**Density of states near the Fermi level, density, formation energy and lattice parameter a of crystals of space group Pmm2 that contain nitrogen**

The table lists the density of states near the Fermi level, density, formation energy and lattice parameter a of 10 crystals of space group Pmm2 that contain nitrogen, calculated with PBE in CP2K.

| crystal | DOS within 0.2 eV of the Fermi level (states/eV per atom) | density (g/cm³) | formation energy (eV/atom) | a (Å) |
|---|---|---|---|---|
| Al4SbP2N | 0.1 | 3.3 | −0.514 | 3.73 |
| AlBSbN | 0.3 | 4.8 | 0.026 | 2.78 |
| AlIn3Sb3N | 0.2 | 5.4 | 0.106 | 4.32 |
| AlIn3SbN3 | 0.1 | 5.9 | 0.069 | 3.72 |
| GaInSbN | 0.3 | 6.0 | 0.114 | 3.35 |
| Sn2TeN | 0.4 | 6.4 | 0.420 | 3.20 |
| TiNbCN | 0.8 | 6.4 | −0.726 | 2.80 |
| CrMoN2 | 0.7 | 7.9 | −0.368 | 2.74 |
| HfNb2MoN4 | 0.2 | 10.0 | −1.176 | 2.99 |
| VWN2 | 0.5 | 11.5 | −0.780 | 2.77 |

The lattice parameter a ranges from 2.74 Å for CrMoN2 to 4.32 Å for AlIn3Sb3N. Crystals with a larger lattice parameter a mostly have a lower density of states near the Fermi level.

AlIn3Sb3N runs against this: its lattice parameter a is larger than that of AlIn3SbN3 (4.32 Å against 3.72 Å), but its density of states near the Fermi level is higher (0.2 states/eV per atom against 0.1 states/eV per atom). Averaged over the 3 crystals that contain indium, the lattice parameter a is 3.80 Å. The remaining crystals average 3.00 Å.